For 13 crystals of space group R3m, the minimum direct gap and volume per atom given here were calculated with r2SCAN+rVV10, using the unnamed plane-wave code.

```
crystal,minimum direct gap (eV),volume per atom (Å³)
Ge4SnTe4Se,0.69,27.353
SiPbP2,1.30,26.100
WSe2,1.70,20.716
VGa3O7,3.74,11.775
BP,1.03,16.451
Mg3AlGaO6,3.80,10.727
HgZnTe2,0.40,31.306
MoS2,1.80,18.034
Zn2Cd3Te5,1.22,31.944
Cd2Hg2SeS3,0.28,26.122
Ga2In3As3P2,0.32,24.825
Sc2O3,4.07,12.160
Sc2TeSe2,1.36,25.783
```

The minimum direct gap is largest for Sc2O3 and smallest for Cd2Hg2SeS3, with values of 4.07 eV and 0.28 eV. In general, the minimum direct gap tends to be smaller where the volume per atom is larger, though not in every case.

For Zn2Cd3Te5 (volume per atom 31.944 Å³, minimum direct gap 1.22 eV) and Ga2In3As3P2 (volume per atom 24.825 Å³, minimum direct gap 0.32 eV), the tendency fails: the larger volume per atom belongs to Zn2Cd3Te5, yet its minimum direct gap is larger. The 3 crystals that contain oxygen have a mean minimum direct gap of 3.87 eV, and the others one of 1.01 eV.